**Calculated minimum direct gaps of crystals that contain nitrogen**

For this exercise, 11 crystals that contain nitrogen were calculated with GLLB-SC in GPAW, and the table gives their minimum direct gaps. A relaxation with r2SCAN preceded these calculations and provided the crystal structures. Unlike the other columns, the mean atomic mass comes straight from the formula and not from the calculations.

```
crystal,mean atomic mass (u),minimum direct gap (eV)
Ge2SiN4 (Cc),32.77,4.39
SiGe5N8 (F-43m),35.95,3.79
P3N5 (Imm2),20.37,5.59
Al2GaN3 (P-3m1),27.62,5.86
B3P2N (Cmc2_1),18.06,1.37
Sc3AlN4 (C2/m),27.23,1.76
Ga3InN4 (I-42m),47.50,1.98
TaZn2N3 (Cmc2_1),58.96,3.97
CaGe6N8 (Imm2),39.19,5.21
YIn2N3 (C2/c),60.09,1.97
Ta3NbN4O4 (Cm),62.98,3.95
```

For this set, the minimum direct gap and the mean atomic mass appear to be unrelated.